**Computed minimum direct gap and effective hole mass for a set of single layers**

For 13 single layers, the minimum direct gap and effective hole mass were computed with LDA using CP2K, and the results are collected in the following table. Prior to these calculations, the structures had been relaxed using PBE+D3(BJ).

| crystal | minimum direct gap (eV) | hole mass (mₑ) |
|---|---|---|
| V2O5 | 2.28 | 3.7 |
| GaSe | 1.97 | 3.0 |
| YCl3 | 4.76 | 2.8 |
| ZrBrN | 1.98 | 1.5 |
| PbI2 | 2.79 | 1.0 |
| CuTe2Cl | 0.99 | 0.7 |
| MoSe2 | 1.58 | 0.6 |
| ZnCd3Se4 | 1.95 | 0.6 |
| InBi2SbTe4S2 | 0.76 | 0.6 |
| Sb2Se3 | 0.79 | 0.6 |
| Sb2Te3 | 0.83 | 0.5 |
| InBi2SbTe6 | 0.87 | 0.3 |
| Zr2Se3S3 | 0.45 | 0.2 |

The smallest minimum direct gap was calculated for Zr2Se3S3, 0.45 eV, whereas YCl3 reaches the largest minimum direct gap in the set, 4.76 eV. A broad positive relation between effective hole mass and minimum direct gap is observed: a larger effective hole mass mostly goes with a larger minimum direct gap.

Compare GaSe and PbI2: the effective hole mass is larger for GaSe (3.0 mₑ against 1.0 mₑ), whereas the minimum direct gap of GaSe is smaller (1.97 eV against 2.79 eV). This does not follow the tendency. Averaged over the 4 crystals that contain antimony, the minimum direct gap is 0.81 eV. For the remaining crystals the mean is 2.08 eV.